# Calculated longitudinal speed of sound, shear modulus and mean nearest-neighbour distance for crystals that contain lead

Listed are 10 crystals that contain lead with their longitudinal speed of sound, shear modulus and mean nearest-neighbour distance, all calculated with PBEsol as implemented in VASP 6.6.1.

```
crystal                    longitudinal speed of sound (km/s)  shear modulus (GPa)  mean nearest-neighbour distance (Å)
TaAlPb2O6 (P4/mmm)                                        5.9                  110                                 2.08
SrPbO3 (cubic perovskite)                                 5.2                   62                                 2.29
Ca3PbO (Pm-3m)                                            4.8                   48                                 2.60
CaPb3S4 (Pm-3m)                                           4.0                   33                                 2.92
Sn3PbSe4 (Pm-3m)                                          3.8                   30                                 2.99
SnPb4Se3S2 (R-3m)                                         3.6                   32                                 2.97
Pb4TeSeS2 (C2/m)                                          3.4                   30                                 3.00
RbPb2AsBr2 (P-6m2)                                        2.8                   13                                 3.16
Na2CdPb (F-43m)                                           2.8                   14                                 3.18
Ac2ZnPb (Heusler)                                         2.7                   16                                 3.45
```

The mean nearest-neighbour distances span 2.08 Å (TaAlPb2O6) to 3.45 Å (Ac2ZnPb). As a rule, though not strictly, the mean nearest-neighbour distance falls as the longitudinal speed of sound rises in this table. The tendency does not hold for Sn3PbSe4 and SnPb4Se3S2. With a higher longitudinal speed of sound (3.8 km/s against 3.6 km/s), Sn3PbSe4 still has a larger mean nearest-neighbour distance (2.99 Å against 2.97 Å).